For 6 crystals of space group R-3m, we calculated the densities of states near the Fermi level using PBEsol as implemented in FLEUR, and the results are collected here. The crystal structures were relaxed beforehand with PBE. The mean atomic mass comes from the formula alone and needs no calculation.

| crystal | DOS within 0.2 eV of the Fermi level (states/eV per atom) | mean atomic mass (u) |
|---|---|---|
| In2SbAs | 0.544 | 106.6 |
| In2SbP | 0.492 | 95.6 |
| In2SbN | 0.434 | 91.4 |
| Mn2HN | 0.479 | 31.2 |
| Ti5CN4 | 0.394 | 30.7 |
| MgAl | 0.416 | 25.6 |

- The density of states near the Fermi level is highest for In2SbAs (0.544 states/eV per atom) and lowest for Ti5CN4 (0.394 states/eV per atom).
- Crystals with a higher mean atomic mass tend to have a higher density of states near the Fermi level as well.
- An exception appears for In2SbN and Mn2HN, where In2SbN has the higher mean atomic mass (91.4 u against 31.2 u) but a lower density of states near the Fermi level (0.434 states/eV per atom against 0.479 states/eV per atom).